**Defect formation energy, gap between filled and empty levels and outward shift of the neighbours of point defects in crystals that contain selenium from calculation**

The table below collects the calculated defect formation energy, gap between filled and empty levels and outward shift of the neighbours of 10 point defects in crystals that contain selenium, obtained with r2SCAN in VASP.

```
crystal     crystal structure                                                      defect  defect formation energy (eV)  gap between filled and empty levels (eV)  mean outward shift of neighbours (Å)
CdSe              zinc blende                                Se vacancy, cell of 31 atoms                          3.24                                     1.782                                -0.467
Na2SeO4                  Fddd                         Se-on-Na antisite, cell of 28 atoms                          5.93                                     1.143                                 0.174
ZrHfSe4                     –                  Hf-on-Zr antisite, sheet, cell of 24 atoms                          0.04                                     0.970                                -0.024
Pt2SnSe3S3                  –            S vacancy (site 3 of 3), sheet, cell of 26 atoms                          2.32                                     0.381                                 0.073
ZrSe2                  P2_1/c                  Se vacancy (4-fold site), cell of 23 atoms                          1.14                                     0.050                                 0.066
Pb3TeSe2                 P2/m                  Se vacancy (site 3 of 3), cell of 23 atoms                          2.50                                     0.000                                -0.100
Pb4Se3S                P4/mmm  Se-on-Pb antisite (next to 4 S and 2 Se), cell of 32 atoms                          3.16                                     0.000                                -0.045
CdCu2GeSe4              I-42m                         Cu-on-Ge antisite, cell of 32 atoms                          1.03                                     0.000                                -0.037
ReSeS                   F-43m                                Re vacancy, cell of 23 atoms                          3.21                                     0.000                                -0.008
HgPb3Te3Se               Amm2        Te vacancy (next to 2 Hg and 4 Pb), cell of 31 atoms                          1.68                                     0.000                                 0.286
```

In this table the defect formation energy and the outward shift of the neighbours show no clear relation. The outward shift of the neighbours ranges from -0.467 Å for the Se vacancy in CdSe to 0.286 Å for the Te vacancy in HgPb3Te3Se. Although the Se vacancy in CdSe and the Re vacancy in ReSeS are almost alike in defect formation energy, at 3.24 eV and 3.21 eV, their outward shifts of the neighbours of -0.467 Å and -0.008 Å are clearly apart.